**Calculated distance to the site's neighbours and change in volume per atom of aluminium-doped crystals**

We report here the distance to the site's neighbours and change in volume per atom of 13 aluminium-doped crystals, as calculated at the PBE level in the unnamed plane-wave code.

```
crystal     crystal structure                      defect  mean distance to neighbours (Å)  change in volume (%)
BN                zinc blende  Al-doped, cell of 54 atoms                           1.7570                 2.726
Mg3Zn5O8                   Cm  Al-doped, cell of 32 atoms                           1.8157                −0.011
Si4GeC5                  P3m1  Al-doped, cell of 40 atoms                           1.9873                 0.817
TiNbCo4                 F-43m  Al-doped, cell of 24 atoms                           2.3876                 0.995
Cd2Sn2AsP3                 C2  Al-doped, cell of 32 atoms                           2.4450                −0.684
SiGe                    P-6m2  Al-doped, cell of 72 atoms                           2.4534                 0.307
Si7Ge6Sn                  R3m  Al-doped, cell of 42 atoms                           2.4854                 0.371
LuGa5Co                P4/mmm  Al-doped, cell of 28 atoms                           2.4859                −0.133
Fe2NiPt                  P2/m  Al-doped, cell of 32 atoms                           2.6492                 0.212
InFe2Co4Sb               R-3m  Al-doped, cell of 32 atoms                           2.6839                −1.623
Li2MgCdAg4               R-3m  Al-doped, cell of 32 atoms                           2.7285                −1.474
CdPbTe2                  R-3m  Al-doped, cell of 28 atoms                           2.9296                −1.901
Y2Ga8Cu                P4/mmm  Al-doped, cell of 33 atoms                           3.0318                −0.036
```

Of the crystals considered, Al-doped BN has the largest change in volume per atom, at 2.726 %, whereas Al-doped CdPbTe2, at −1.901 %, has the smallest. Crystals with a larger distance to the site's neighbours generally have a smaller change in volume per atom. The comparison of Al-doped Fe2NiPt with Al-doped Cd2Sn2AsP3 runs counter to this trend. Although Al-doped Fe2NiPt has the larger distance to the site's neighbours of the two (2.6492 Å against 2.4450 Å), its change in volume per atom is larger (0.212 % against −0.684 %). Al-doped Si7Ge6Sn also departs from the trend when compared with Al-doped Mg3Zn5O8, as it combines a larger distance to the site's neighbours (2.4854 Å versus 1.8157 Å) with a larger change in volume per atom (0.371 % versus −0.011 %). Separating the table into the 3 crystals that contain cadmium and the others gives mean changes in volume per atom of −1.353 % and 0.362 % respectively.